The table lists the transverse speed of sound, minimum optical phonon frequency and maximum zone-centre phonon frequency without LO shift of 8 crystals of space group Cc, calculated with SevenNet-0+D3(BJ) in SevenNet.

```
crystal     transverse speed of sound (km/s)  min. optical phonon at Γ (cm⁻¹)  max. phonon at Γ, no LO shift (cm⁻¹)
ScAlGaN3                                 4.0                            158.7                                   705
TiSiN2O                                  3.7                            136.2                                   914
AlGaInN3                                 3.8                            119.4                                   695
ZrSiN2O                                  3.4                            109.5                                   989
SiSnN2O                                  3.2                            106.6                                   943
AlGaSbN3                                 3.3                            104.5                                   735
HfSiN2O                                  2.9                            101.0                                   985
Lu4NbGaO10                               2.3                             48.1                                   847
```

Crystals with a higher minimum optical phonon frequency mostly have a higher transverse speed of sound as well. Compare TiSiN2O with AlGaInN3: TiSiN2O has the higher minimum optical phonon frequency (136.2 cm⁻¹ versus 119.4 cm⁻¹) but the lower transverse speed of sound (3.7 km/s versus 3.8 km/s). Of all entries, ScAlGaN3 reaches the highest transverse speed of sound (4.0 km/s), while Lu4NbGaO10 stays at the lowest (2.3 km/s). TiSiN2O 3.7 km/s, ZrSiN2O 3.4 km/s, HfSiN2O 2.9 km/s: each step moves one element down its group, and each step lowers the transverse speed of sound.